For 8 crystals of space group P-4m2, basal-plane lattice thermal conductivity at 300 K, Young's modulus and elastic constant C11 were computed at the PET-OMat-S level with UPET, as listed below.

| crystal | basal-plane lattice thermal conductivity at 300 K (W/(m K)) | Young's modulus (GPa) | C11 (GPa) |
|---|---|---|---|
| SiC3 | 197 | 556.66 | 606.1 |
| GaBP2 | 77 | 185.03 | 214.8 |
| Si7Sn | 45 | 122.10 | 149.4 |
| In3AsP2 | 31 | 74.54 | 100.0 |
| YGaN2 | 27 | 94.75 | 211.4 |
| ZnBeS2 | 27 | 114.61 | 146.7 |
| InAlSb2 | 14 | 57.14 | 77.5 |
| Cd2TeSe | 5 | 38.00 | 63.6 |

Where the elastic constant C11 is higher, the Young's modulus is usually higher too. Compare YGaN2 with Si7Sn: elastic constant C11 211.4 GPa and 149.4 GPa, Young's modulus 94.75 GPa and 122.10 GPa. Here the higher elastic constant C11 comes with the lower Young's modulus. The elastic constant C11 is highest for SiC3 at 606.1 GPa and lowest for Cd2TeSe at 63.6 GPa.